Net spin moment per atom, mean nearest-neighbour distance and formation energy for a set of crystals of space group Pmn2_1

Listed below are the net spin moment per atom, mean nearest-neighbour distance and formation energy of 8 crystals of space group Pmn2_1. All values were obtained from calculations with PBEsol in the unnamed plane-wave code.

| crystal | net moment per atom (μB) | mean nearest-neighbour distance (Å) | formation energy (eV/atom) |
|---|---|---|---|
| Mn2PtRuAs2 | 1.06 | 2.430 | -0.15 |
| FeIrTeC | 0.00 | 2.044 | 0.40 |
| MnCoSeC | 0.48 | 2.010 | 0.07 |
| VSnO4 | 0.17 | 1.929 | -1.96 |
| MgCoO2 | 0.75 | 1.928 | -1.57 |
| TaVO4 | 0.32 | 1.914 | -2.63 |
| TiCrO4 | 0.33 | 1.880 | -2.48 |
| VCrO4 | 0.50 | 1.869 | -2.15 |

As a rule, the crystals with the higher formation energy are also those with the larger mean nearest-neighbour distance. An exception is found in VCrO4 and TaVO4: VCrO4 has the higher formation energy of the two (-2.15 eV/atom against -2.63 eV/atom), yet its mean nearest-neighbour distance is smaller than that of TaVO4 (1.869 Å against 1.914 Å). Taken together, the 5 crystals that contain oxygen give a mean formation energy of -2.16 eV/atom, the remaining ones a mean of 0.11 eV/atom.